**Films with (100) faces: calculated ionisation energy and minimum direct gap**

For 13 films with (100) faces, the ionisation energy and minimum direct gap were calculated with PBEsol, using VASP, and are summarised in the table. Structures relaxed previously with PBE were used for these calculations.

\begin{tabular}{lrrrr}
\hline
crystal & crystal structure & film & ionisation energy (eV) & minimum direct gap (eV) \\
\hline
RbCuTe(100) & P4/nmm & 9.4 Å & 2.92 & 0.7 \\
LiBeAs(100) & P4/nmm & 11.3 Å & 4.23 & 1.6 \\
SnPb4SeS4(100) & I4mm & 8.5 Å & 4.66 & 1.2 \\
Si5Ge2C(100) & I-4 & 10.5 Å & 4.87 & 0.4 \\
B2Te5(100) & I4/m & 16.0 Å & 5.02 & 0.7 \\
Zn4CdTe5(100) & I-4m2 & 4.4 Å & 5.37 & 2.1 \\
ZnCd2Se3(100) & I-4m2 & 4.3 Å & 5.74 & 1.9 \\
ZrTiO4(100) & I-4m2 & 7.8 Å & 6.86 & 3.2 \\
ZrHfO4(100) & I-4m2 & 4.0 Å & 7.40 & 4.7 \\
TiSiO4(100) & Cmmm & 6.3 Å & 7.80 & 3.3 \\
SnO2(100) & rutile & 4.8 Å & 8.07 & 1.9 \\
ZnSO4(100) & I-4 & 5.0 Å & 8.25 & 4.3 \\
SiO2(100) & Pna2\_1 & 5.1 Å & 8.43 & 5.6 \\
\hline
\end{tabular}

A higher ionisation energy mostly goes with a larger minimum direct gap. The tendency does not hold for B2Te5(100) compared with LiBeAs(100). With ionisation energy values of 5.02 eV and 4.23 eV, their minimum direct gaps are 0.7 eV and 1.6 eV, so the minimum direct gap of B2Te5(100) is smaller. Another exception is given by SnO2(100) and ZrTiO4(100). Although SnO2(100) has a higher ionisation energy than ZrTiO4(100), 8.07 eV versus 6.86 eV, a minimum direct gap of 1.9 eV is computed for it, which is smaller than the 3.2 eV of ZrTiO4(100).